Table of mean nearest-neighbour distance and work function for films with (111) faces that contain bismuth

We calculate the mean nearest-neighbour distance and work function of 9 films with (111) faces that contain bismuth with PBE, using VASP 6.6.1, and collect the results in the table below.

```
crystal         crystal structure                     film  mean nearest-neighbour distance (Å)  work function (eV)
Ni3Bi2As4(111)                  –  10 Å, Bi at the surface                               2.5496                3.95
AgAuBi(111)                     –   8 Å, Ag at the surface                               2.9209                4.56
AuBiSb(111)                     –   8 Å, Sb at the surface                               3.0108                4.46
AuSnBi(111)                     –   8 Å, Sn at the surface                               3.0265                4.00
AuBi2(111)               fluorite                   12.3 Å                               3.0521                4.00
LaSn2Bi(111)                    –   9 Å, Sn at the surface                               3.2073                3.60
LaIn2Bi(111)                    –   9 Å, In at the surface                               3.3090                3.58
LaPb2Bi(111)                    –   9 Å, Pb at the surface                               3.3663                3.49
LaBi3(111)                      –   9 Å, Bi at the surface                               3.4095                3.81
```

Most crystals that have a larger mean nearest-neighbour distance show a smaller work function. One departure is seen for AuBiSb(111), whose mean nearest-neighbour distance of 3.0108 Å is larger than the 2.5496 Å of Ni3Bi2As4(111), while its work function of 4.46 eV is larger than the 3.95 eV of Ni3Bi2As4(111). The work function ranges from 3.49 eV for LaPb2Bi(111) to 4.56 eV for AgAuBi(111). The 4 crystals that contain lanthanum have a mean work function of 3.62 eV, the others one of 4.19 eV.